Using the unnamed code at the PBEsol level, I obtained the distance to the site's neighbours, change in volume per atom and maximum atomic spin moment of 10 point defects in crystals that contain antimony, as listed below.

```
crystal,crystal structure,defect,mean distance to neighbours (Å),change in volume (%),max. spin moment of an atom (μB)
K2TaSbO6,P4/mmm,8.33% N,2.03,1.2,0.5
BSbO4,I4_1/amd,25% Mo,2.06,-0.8,0.5
Na3SbSe4,I-43m,"As-doped, cell of 32 atoms",2.54,-0.7,0.3
NaFe4Sb12,Im-3,"Cu-doped, cell of 34 atoms",2.62,0.4,0.8
GaAlSb2,R3m,"Ti-doped, cell of 28 atoms",2.69,0.6,0.7
GaSb,zinc blende,6.25% Ta,2.69,0.9,1.0
MnSb,NiAs type,"Cr-doped, cell of 32 atoms",2.69,-0.3,2.9
Ti2GaPt2Sb,I-42d,"V-doped, cell of 24 atoms",2.85,-0.4,1.1
InSb,zinc blende,25% Gd,2.98,5.7,7.0
GdSb,rock salt,"Pb-doped, cell of 32 atoms",3.11,0.2,6.9
```

- Among these crystals, the maximum atomic spin moment of InSb with 25% Gd is largest, at 7.0 μB, while that of As-doped Na3SbSe4 is smallest, at 0.3 μB.
- In most cases, the crystal with the larger maximum atomic spin moment also has the larger distance to the site's neighbours.
- The tendency does not hold for K2TaSbO6 with 8.33% N and As-doped Na3SbSe4: although the maximum atomic spin moment of K2TaSbO6 with 8.33% N (0.5 μB) is larger than that of As-doped Na3SbSe4 (0.3 μB), the distance to the site's neighbours of K2TaSbO6 with 8.33% N (2.03 Å) is smaller than that of As-doped Na3SbSe4 (2.54 Å).